For 8 elemental crystals, the density of states at the Fermi level and volume per atom were calculated with LDA, using VASP 6.6.1, and the results are collected in the following table.

| crystal | DOS at the Fermi level (states/eV per atom) | volume per atom (Å³) |
|---|---|---|
| Al (hcp) | 0.41 | 16.018 |
| Ni (bcc) | 1.77 | 10.054 |
| Al (I4/mmm) | 0.45 | 16.442 |
| Ir (fcc) | 0.91 | 13.973 |
| Ru (bcc) | 1.88 | 13.474 |
| Fe (bcc) | 1.02 | 10.398 |
| Al (fcc) | 0.41 | 15.877 |
| Al (Cmcm) | 0.40 | 17.038 |

The volume per atom is largest for Al (Cmcm), at 17.038 Å³, and smallest for Ni, at 10.054 Å³. Crystals with a larger volume per atom tend, on the whole, to have a lower density of states at the Fermi level. One departure concerns Al (I4/mmm) and Al (fcc). With a volume per atom of 16.442 Å³, Al (I4/mmm) exceeds Al (fcc) (15.877 Å³), while its density of states at the Fermi level, at 0.45 states/eV per atom, is higher than that of Al (fcc), at 0.41 states/eV per atom. Of the crystals in the table, 4 contain aluminium. Their mean volume per atom is 16.344 Å³, while that of the remaining crystals is 11.975 Å³.

With LDA, volumes usually come out slightly smaller than measured. The densities are therefore slightly overestimated.